Work function and maximum atomic spin moment of films with (101) faces that contain antimony

The work function and maximum atomic spin moment given below were computed for 6 films with (101) faces that contain antimony at the PBEsol level, with VASP 6.6.1 used for all runs.

```
crystal            crystal structure                     film  work function (eV)  max. spin moment of an atom (μB)
Ca3Co6Sb2As4(101)                  –  11 Å, Sb at the surface                 4.5                               0.1
VSb2(101)                     I4/mcm                    6.3 Å                 4.4                               1.2
Ba3Mn6Sb2P4(101)                   –  11 Å, Sb at the surface                 4.3                               2.9
BaMn2SbP(101)                      –   7 Å, Sb at the surface                 4.3                               3.0
CrSb2(101)                    I4/mcm                    4.2 Å                 4.0                               3.5
Sm2SbO2(101)                  I4/mmm                    3.7 Å                 3.8                               5.1
```

The smallest maximum atomic spin moment is obtained for Ca3Co6Sb2As4(101) (0.1 μB) and the largest maximum atomic spin moment for Sm2SbO2(101) (5.1 μB). A larger maximum atomic spin moment mostly goes together with a smaller work function in this table.